### Crystals of three elements: volume per atom and density

We consider 19 crystals of three elements. Their volume per atom and density were calculated with the unnamed code at the revPBE level and are listed below. The mean atomic mass follows from the formula and is therefore not a calculated result.

| crystal | structure | volume per atom (Å³) | density (g/cm³) | mean atomic mass (u) |
|---|---|---|---|---|
| LiGaO2 | R-3m | 9.4 | 4.80 | 27 |
| CaBe3O4 | P-62c | 10.2 | 2.67 | 16 |
| AlRuO3 | cubic perovskite | 10.4 | 5.62 | 35 |
| NbCrC2 | P4/mmm | 10.4 | 6.71 | 42 |
| ZnGeN2 | Pna2_1 | 11.9 | 5.77 | 42 |
| SiGe5N8 | Pm | 12.5 | 4.76 | 36 |
| HfGe5N8 | Pm | 13.7 | 5.66 | 47 |
| WMoO6 | P4/mmm | 14.1 | 5.53 | 47 |
| Nb2VSi6 | C222 | 14.3 | 5.23 | 45 |
| Zr4Co7Ge6 | Im-3m | 14.6 | 8.11 | 71 |
| NbAl2Co | I-4m2 | 14.8 | 5.77 | 51 |
| Lu2Ni3Si5 | Ibam | 14.9 | 7.41 | 67 |
| NbAl2Ni | I-4m2 | 15.1 | 5.66 | 51 |
| Zr2Pb3O7 | I4/mmm | 15.8 | 8.05 | 76 |
| NbRuMo | P3m1 | 16.1 | 9.99 | 97 |
| NbWMo | P3m1 | 16.7 | 12.33 | 124 |
| TaNbO5 | P2/m | 18.4 | 4.57 | 51 |
| Si2Ge3Sn | Cc | 24.7 | 4.40 | 65 |
| Sn2SeS | Imma | 27.0 | 5.35 | 87 |

Sn2SeS shows the largest volume per atom in the table (27.0 Å³), while the smallest belongs to LiGaO2 (9.4 Å³). In general, a higher mean atomic mass goes together with a larger volume per atom. Compare Zr4Co7Ge6 with TaNbO5. The mean atomic mass is higher for Zr4Co7Ge6 (71 u, against 51 u), while the volume per atom of Zr4Co7Ge6 is smaller (14.6 Å³, against 18.4 Å³).